The table lists elastic constant C44, Debye temperature and elastic constant C12 for 8 crystals of space group P4/mmm. All values were calculated with PBE in VASP.

```
crystal    C44 (GPa)  elastic Debye temperature (K)  C12 (GPa)
NbCu          101.05                            336        127
Cd2TeS         23.43                            232         46
MgZnTe2        18.14                            220         41
ZrCrN2        116.50                            706        133
Sr2TiPbO6      65.49                            478         76
TiAl6W         99.47                            553        113
RbKBr2          3.09                            142          4
HfWC2         175.58                            552        241
```

HfWC2 has the highest elastic constant C44 in the table, 175.58 GPa. The lowest elastic constant C44 belongs to RbKBr2, with 3.09 GPa. Every crystal holds the same rank in elastic constant C44 as in elastic constant C12.